**Crystals of space group P4/mmm: maximum zone-centre phonon frequency without LO shift and mean nearest-neighbour distance**

We consider 9 crystals of space group P4/mmm. Their maximum zone-centre phonon frequency without LO shift and mean nearest-neighbour distance, given in the table, are results of MACE-MPA-0 calculations carried out in MACE 0.3.16.

```json
[
  {"crystal": "Zn2AlNi3", "max. phonon at Γ, no LO shift (cm⁻¹)": 300, "mean nearest-neighbour distance (Å)": 2.4979},
  {"crystal": "ZrHgSeO2", "max. phonon at Γ, no LO shift (cm⁻¹)": 478, "mean nearest-neighbour distance (Å)": 2.3662},
  {"crystal": "GaAlN2", "max. phonon at Γ, no LO shift (cm⁻¹)": 626, "mean nearest-neighbour distance (Å)": 2.0824},
  {"crystal": "Ti4NiRu5", "max. phonon at Γ, no LO shift (cm⁻¹)": 334, "mean nearest-neighbour distance (Å)": 2.6214},
  {"crystal": "HfGeO4", "max. phonon at Γ, no LO shift (cm⁻¹)": 659, "mean nearest-neighbour distance (Å)": 2.1337},
  {"crystal": "Ca2RuSnO6", "max. phonon at Γ, no LO shift (cm⁻¹)": 788, "mean nearest-neighbour distance (Å)": 2.1539},
  {"crystal": "BaHfSO2", "max. phonon at Γ, no LO shift (cm⁻¹)": 358, "mean nearest-neighbour distance (Å)": 2.3823},
  {"crystal": "Mg2ScNbO6", "max. phonon at Γ, no LO shift (cm⁻¹)": 796, "mean nearest-neighbour distance (Å)": 2.0937},
  {"crystal": "Ca2ScAuO4", "max. phonon at Γ, no LO shift (cm⁻¹)": 587, "mean nearest-neighbour distance (Å)": 2.2216}
]
```

In most cases, the crystals whose maximum zone-centre phonon frequency without LO shift is higher are those whose mean nearest-neighbour distance is smaller. The tendency does not hold in every case. Compare Ca2RuSnO6 and GaAlN2: the former has the higher maximum zone-centre phonon frequency without LO shift (788 cm⁻¹ against 626 cm⁻¹), but its mean nearest-neighbour distance is larger (2.1539 Å against 2.0824 Å). The largest mean nearest-neighbour distance in the table belongs to Ti4NiRu5 (2.6214 Å), the smallest to GaAlN2 (2.0824 Å).